This table gives the formation energy and mean nearest-neighbour distance of 7 crystals that contain zirconium. All values were calculated with MACE-MPA-0 using MACE.

```
crystal           formation energy (eV/atom)  mean nearest-neighbour distance (Å)
Zr5C2N3 (R-3m)                         -1.45                               2.3121
ZrHf2GeO8 (R3m)                        -2.98                               2.1298
Zr4HfN5 (Immm)                         -1.76                               2.2799
ZrS2O6 (Pa-3)                          -2.03                               1.6140
ZrTi2GeO8 (Pm)                         -2.87                               1.8568
ZrFe2C (Heusler)                        0.84                               2.4518
ZrTi3TaN5 (I4mm)                       -1.58                               2.0998
```

As a rule, though with some exceptions, I find a larger mean nearest-neighbour distance for crystals whose formation energy is higher. The tendency does not hold for ZrS2O6 and ZrHf2GeO8. The formation energy of ZrS2O6 is higher (-2.03 eV/atom, against -2.98 eV/atom for ZrHf2GeO8). Its mean nearest-neighbour distance is smaller (1.6140 Å, against 2.1298 Å). In this set, the mean nearest-neighbour distance is largest for ZrFe2C and smallest for ZrS2O6.

Calculations of this kind cannot tell whether every crystal listed here can be synthesised, and some are known only as computed structures.